Formation energy and density in a set of crystals that contain platinum

Here we have calculated the formation energy and density for 10 crystals that contain platinum, using PET-MAD-S 1.6 as the method and UPET as the program, and collected the results in a table. We should keep in mind that the mean atomic mass is fixed by the formula and is therefore not a calculated result.

\begin{tabular}{lrrr}
\hline
crystal & formation energy (eV/atom) & mean atomic mass (u) & density (g/cm³) \\
\hline
K2PtCl4 (P4/mmm) & -1.60 & 59.3 & 3.40 \\
Sr2AgPt (R3m) & -0.50 & 119.5 & 5.65 \\
MgPtSe2 (C2/m) & -0.80 & 94.3 & 7.45 \\
KYPt2As2 (Pmm2) & -0.87 & 111.3 & 8.42 \\
Pd3PtSi2Ge2 (Pm) & -0.49 & 89.5 & 9.54 \\
NbPtSi2 (Pmmm) & -0.51 & 86.0 & 9.84 \\
PdPtBiSb (P3m1) & -0.36 & 158.1 & 11.97 \\
PtSb (rock salt) & -0.23 & 158.4 & 12.49 \\
PtRu2W (Heusler) & 0.17 & 145.3 & 16.45 \\
PdPt (P4/mmm) & -0.05 & 150.8 & 16.54 \\
\hline
\end{tabular}

Of all the crystals listed, PtRu2W has the highest formation energy (0.17 eV/atom) and K2PtCl4 the lowest (−1.60 eV/atom). The density and the formation energy generally go up together here: where the density is higher, the formation energy is usually higher too. The comparison of KYPt2As2 with Sr2AgPt goes against the trend. Although KYPt2As2 has the higher density of the two, 8.42 g/cm³ rather than 5.65 g/cm³, its formation energy is lower: −0.87 eV/atom against −0.50 eV/atom.